Calculations with GPAW 26.7.0 at the PBEsol level yielded the distance to the site's neighbours and change in volume per atom reported below for 8 aluminium-doped crystals.

| crystal | crystal structure | defect | mean distance to neighbours (Å) | change in volume (%) |
|---|---|---|---|---|
| Si3Ge3N8 | Pm | Al-doped, cell of 28 atoms | 1.863 | 1.682 |
| Si3Ge | P2/m | Al-doped, cell of 32 atoms | 2.435 | 0.764 |
| V3Ge | Pm-3n | Al-doped, cell of 32 atoms | 2.657 | 0.380 |
| Ge3C | P-4m2 | Al-doped, cell of 32 atoms | 2.378 | 4.556 |
| GaAs | zinc blende | Al-doped, cell of 32 atoms | 2.459 | 0.008 |
| ReB2 | P6_3/mmc | Al-doped, cell of 24 atoms | 2.028 | 4.341 |
| MgGa3 | P6_3/mmc | Al-doped, cell of 24 atoms | 2.927 | -0.423 |
| K4ZnAs2 | R-3m | Al-doped, cell of 28 atoms | 2.310 | 1.825 |

The distance to the site's neighbours ranges from 1.863 Å for Al-doped Si3Ge3N8 to 2.927 Å for Al-doped MgGa3. The change in volume per atom tends to decrease as the distance to the site's neighbours increases, so that crystals whose distance to the site's neighbours is larger mostly show a smaller change in volume per atom. This trend does not hold for every pair, however. Of Al-doped Ge3C and Al-doped Si3Ge3N8, Al-doped Ge3C has the larger distance to the site's neighbours (2.378 Å against 1.863 Å), yet its change in volume per atom (4.556 %) is larger than that of Al-doped Si3Ge3N8 (1.682 %).